Crystals of space group Cm: density and longitudinal speed of sound

Calculated values of the density and longitudinal speed of sound for 7 crystals of space group Cm are collected in the table. The calculations used PET-OMat-S in UPET. Only the formula is needed for the mean atomic mass, so it does not depend on the calculations.

| crystal | density (g/cm³) | longitudinal speed of sound (km/s) | mean atomic mass (u) |
|---|---|---|---|
| NiPd2Pt2 | 15.05 | 4.2 | 132.34 |
| Fe3CoNiPd | 8.92 | 5.1 | 65.26 |
| Nb3CrC2 | 7.40 | 6.6 | 59.12 |
| YScInN3 | 6.13 | 6.9 | 48.45 |
| ZrTi2V2N5 | 6.00 | 7.7 | 35.89 |
| Si7C5 | 2.80 | 7.8 | 21.39 |
| VSi5SnC5 | 4.23 | 8.6 | 30.84 |

The longitudinal speed of sound ranges from 4.2 km/s for NiPd2Pt2 to 8.6 km/s for VSi5SnC5. In most cases, a crystal with a higher longitudinal speed of sound has a lower mean atomic mass. VSi5SnC5 goes against this tendency. Its longitudinal speed of sound is higher than that of Si7C5 (8.6 km/s against 7.8 km/s), yet its mean atomic mass, 30.84 u, is higher than the 21.39 u of Si7C5.